# Crystals that contain zirconium: minimum optical phonon frequency, density and mean nearest-neighbour distance

The table covers 16 crystals that contain zirconium. Each row gives minimum optical phonon frequency, density and mean nearest-neighbour distance as calculated with SevenNet-0, using SevenNet.

<table>
<tr><th>crystal</th><th>structure</th><th>min. optical phonon at Γ (cm⁻¹)</th><th>density (g/cm³)</th><th>mean nearest-neighbour distance (Å)</th></tr>
<tr><td>Ca2ZrTiO6</td><td>R3m</td><td>−201.9</td><td>3.939</td><td>2.0517</td></tr>
<tr><td>Ca2ZrSnO6</td><td>I4/m</td><td>−170.0</td><td>4.820</td><td>2.1538</td></tr>
<tr><td>ZrSiSn2O8</td><td>P3m1</td><td>−135.4</td><td>2.534</td><td>1.8037</td></tr>
<tr><td>KZr2TiO6</td><td>Amm2</td><td>−133.7</td><td>4.180</td><td>2.1080</td></tr>
<tr><td>Ba3SrZr2Pb2O12</td><td>I4mm</td><td>−129.4</td><td>6.793</td><td>2.2860</td></tr>
<tr><td>CaZr2PbO6</td><td>Pmm2</td><td>−109.7</td><td>5.841</td><td>2.1074</td></tr>
<tr><td>ZrW2MoN4</td><td>P2/m</td><td>−103.2</td><td>11.959</td><td>2.1913</td></tr>
<tr><td>YZrPt2</td><td>Amm2</td><td>42.9</td><td>11.321</td><td>2.8501</td></tr>
<tr><td>ZrHf3Se8</td><td>Pmm2</td><td>50.5</td><td>7.389</td><td>2.7258</td></tr>
<tr><td>MgZr4ZnO10</td><td>Amm2</td><td>65.5</td><td>4.554</td><td>2.0522</td></tr>
<tr><td>Zr4HfC2N3</td><td>I4/mmm</td><td>79.8</td><td>8.087</td><td>2.3137</td></tr>
<tr><td>Zr2HfWSi4</td><td>Pm</td><td>89.1</td><td>8.140</td><td>2.5829</td></tr>
<tr><td>ZrO2</td><td>P4_2/mnm</td><td>99.9</td><td>5.109</td><td>2.1302</td></tr>
<tr><td>Zr3Sn</td><td>Fm-3m</td><td>108.9</td><td>7.267</td><td>3.0764</td></tr>
<tr><td>Zr4TiN5</td><td>Immm</td><td>111.0</td><td>6.780</td><td>2.2511</td></tr>
<tr><td>Zr2SeN</td><td>R-3m</td><td>116.0</td><td>7.017</td><td>2.4380</td></tr>
</table>

I see a tendency for the density to be higher in crystals whose mean nearest-neighbour distance is larger. Against this tendency, Zr3Sn has a larger mean nearest-neighbour distance than ZrW2MoN4 (3.0764 Å against 2.1913 Å) and yet a lower density (7.267 g/cm³ against 11.959 g/cm³). Of the crystals in the table, 8 contain oxygen. Their mean density is 4.721 g/cm³, against 8.495 g/cm³ for the others. Ca2ZrSnO6 has a density of 4.820 g/cm³ and ZrW2MoN4 one of 11.959 g/cm³, although their mean nearest-neighbour distance is almost the same (2.1538 Å and 2.1913 Å). In this table, a negative frequency stands for an imaginary one. Wherever a negative value shows up, the structure is not stable in this form. This kind of calculation leaves open whether each of these crystals can be made, and a few of them exist only on paper.